Table of volume per atom and density for crystals of space group C2/m that contain tellurium

Below are the volume per atom and density of 9 crystals of space group C2/m that contain tellurium. Each value was computed with r2SCAN in VASP.

\begin{tabular}{lrr}
\hline
crystal & volume per atom (Å³) & density (g/cm³) \\
\hline
Cd6Te2Se3S & 24.506 & 6.77 \\
Sn8TeSe7 & 27.876 & 6.07 \\
Pb8TeSe7 & 30.120 & 8.06 \\
GeSb2Te4 & 29.857 & 6.57 \\
AlGaInTe3 & 27.226 & 6.04 \\
Hg2Pd3PtTe6 & 25.297 & 9.20 \\
Ge8TeSe7 & 22.695 & 5.77 \\
Sn6Te2SeS3 & 27.657 & 5.72 \\
ZrPtSn2Te8 & 32.567 & 6.56 \\
\hline
\end{tabular}

In this set of crystals, density and volume per atom appear to be unrelated. To obtain the density, divide the mean atomic mass by the volume per atom. If mass is given in u and volume in Å³, the factor 1.6605 converts the result to g/cm³. Ge8TeSe7 and Sn6Te2SeS3 have nearly the same density (5.77 g/cm³ and 5.72 g/cm³) but clearly different volumes per atom (22.695 Å³ and 27.657 Å³).